9 crystals of space group P1 are listed below with their formation energy, shear modulus and bulk modulus. All values were calculated with PET-OMAD-S in UPET 0.3.1.

<table>
<tr><th>crystal</th><th>formation energy (eV/atom)</th><th>shear modulus (GPa)</th><th>bulk modulus (GPa)</th></tr>
<tr><td>Te5Se</td><td>-0.0044</td><td>12</td><td>26.91</td></tr>
<tr><td>AlGaIn2S6</td><td>-0.6992</td><td>17</td><td>26.29</td></tr>
<tr><td>Ga2CuAgSe4</td><td>-0.3777</td><td>19</td><td>59.20</td></tr>
<tr><td>GaAg2BSeS3</td><td>-0.3666</td><td>22</td><td>69.79</td></tr>
<tr><td>ScAlGaBP4</td><td>-0.3814</td><td>28</td><td>78.42</td></tr>
<tr><td>In4B2As5P</td><td>0.0004</td><td>37</td><td>71.07</td></tr>
<tr><td>Si8GeSn</td><td>0.0427</td><td>44</td><td>78.85</td></tr>
<tr><td>SiGeSnPb2C3</td><td>0.8450</td><td>56</td><td>95.91</td></tr>
<tr><td>YAlGaN3</td><td>-1.2218</td><td>68</td><td>161.19</td></tr>
</table>

In this set, the formation energy is no guide to the bulk modulus. Range of the formation energy: from -1.2218 eV/atom for YAlGaN3 to 0.8450 eV/atom for SiGeSnPb2C3. Of the listed crystals, 5 contain gallium. Their mean formation energy is -0.6093 eV/atom, against 0.2209 eV/atom for the remainder.